**Point defects in crystals that contain carbon: density of states near the Fermi level and outward shift of the neighbours**

The density of states near the Fermi level and outward shift of the neighbours of 12 point defects in crystals that contain carbon were calculated with PBEsol in Quantum ESPRESSO 7.5 and are gathered in the table that follows.

```
crystal    crystal structure                                                                                defect  DOS within 0.4 eV of the Fermi level (states/eV per atom)  mean outward shift of neighbours (Å)
Zr2Al4C5                R-3m                                            C vacancy (next to 5 Al), cell of 32 atoms                                                      0.086                                 0.095
Si4GeC3                 Pmm2                                     Ge-on-Si antisite (next to 2 C), cell of 32 atoms                                                      0.102                                 0.073
Si3C                     R3m                                            Si vacancy (next to 3 C), cell of 27 atoms                                                      0.175                                 0.004
Zr6CN5                  P2/m                                            Zr vacancy (site 1 of 4), cell of 23 atoms                                                      0.235                                 0.102
HfTaC2                  R-3m                                                   Ta-on-Hf antisite, cell of 28 atoms                                                      0.271                                -0.032
Ti2TaNbC4                R3m                                                   Ta-on-Nb antisite, cell of 32 atoms                                                      0.294                                -0.008
Ti2CN                   Amm2                                             N vacancy (site 2 of 3), cell of 23 atoms                                                      0.299                                 0.082
HfMoCN                  P3m1                                                     C-on-N antisite, cell of 36 atoms                                                      0.372                                 0.001
HfNb2CN2               P-3m1                                                   Nb-on-Hf antisite, cell of 24 atoms                                                      0.379                                 0.032
TiNbCN                P4/mmm                                                           C vacancy, cell of 31 atoms                                                      0.398                                 0.070
Zr2SeC                  R-3m                                                           C vacancy, cell of 27 atoms                                                      0.462                                 0.061
Ti2SiC                  Pmm2  Ti vacancy (12-fold site), +0.8% biaxial strain in the (001) plane, cell of 31 atoms                                                      0.651                                 0.307
```

Within this table there is no discernible connection between the density of states near the Fermi level and the outward shift of the neighbours. The largest outward shift of the neighbours in the set belongs to the Ti vacancy in Ti2SiC (0.307 Å), and the smallest belongs to the Ta-on-Hf antisite in HfTaC2 (-0.032 Å).